The table lists 13 crystals of space group I-42d. For each, it gives the density, band gap and mean nearest-neighbour distance. All values were calculated with GAM in VASP.

\begin{tabular}{lrrr}
\hline
crystal & density (g/cm³) & band gap (eV) & mean nearest-neighbour distance (Å) \\
\hline
SiSn3 & 6.25 & 0.00 & 2.81 \\
MgPbP2 & 4.53 & 0.66 & 2.58 \\
Ga2SiS & 3.62 & 1.38 & 2.43 \\
ZnGeP2 & 4.05 & 1.61 & 2.36 \\
MgSiP2 & 2.30 & 1.84 & 2.32 \\
SnO2 & 3.57 & 2.24 & 1.96 \\
AgPN2 & 6.03 & 2.15 & 1.86 \\
MgSiN2 & 3.12 & 3.77 & 1.84 \\
NaPN2 & 3.10 & 4.88 & 1.84 \\
CuPN2 & 5.06 & 2.22 & 1.78 \\
BeSiN2 & 3.16 & 4.13 & 1.76 \\
GeO2 & 3.47 & 3.72 & 1.75 \\
CO2 & 3.16 & 8.02 & 1.39 \\
\hline
\end{tabular}

Among these crystals, CO2 has the largest band gap. SiSn3 has the smallest one. The band gap and the mean nearest-neighbour distance tend to move in opposite directions. A larger band gap usually comes with a smaller mean nearest-neighbour distance.

NaPN2 and GeO2 break this trend. NaPN2 has the larger band gap of the two, 4.88 eV against 3.72 eV. Yet its mean nearest-neighbour distance is larger: 1.84 Å against 1.75 Å. Averages help here. The 3 crystals that contain oxygen reach a mean band gap of 4.66 eV. The rest give a mean of 2.26 eV.